## Calculated formation energy, mean nearest-neighbour distance and density of crystals of space group I4/mmm that contain tin

We calculated the formation energy, mean nearest-neighbour distance and density of 8 crystals of space group I4/mmm that contain tin with r2SCAN. The calculations used VASP. The table gives the results. The mean atomic mass follows directly from the composition. It is not computed.

\begin{tabular}{lrrrr}
\hline
crystal & formation energy (eV/atom) & mean atomic mass (u) & mean nearest-neighbour distance (Å) & density (g/cm³) \\
\hline
BaSr2Sn4PbO12 & -2.26 & 59.3 & 2.20 & 7.213 \\
NaSn2 & -0.08 & 86.8 & 3.18 & 5.205 \\
Sn5Te4 & -0.01 & 122.7 & 3.14 & 5.813 \\
Au2Sn & -0.05 & 170.9 & 2.79 & 14.097 \\
In3Sn & 0.06 & 115.8 & 3.31 & 7.212 \\
InSn3 & 0.17 & 117.7 & 3.31 & 7.226 \\
Cs2GeSnBr2Cl4 & -1.50 & 75.9 & 2.92 & 3.776 \\
LaNi2Sn2 & -0.55 & 98.7 & 2.69 & 7.882 \\
\hline
\end{tabular}

The mean nearest-neighbour distance largely follows the formation energy. Crystals with a higher formation energy mostly show a larger mean nearest-neighbour distance. An exception is Sn5Te4. Its formation energy of -0.01 eV/atom is higher than the -0.08 eV/atom of NaSn2. Its mean nearest-neighbour distance of 3.14 Å is smaller than the 3.18 Å of NaSn2.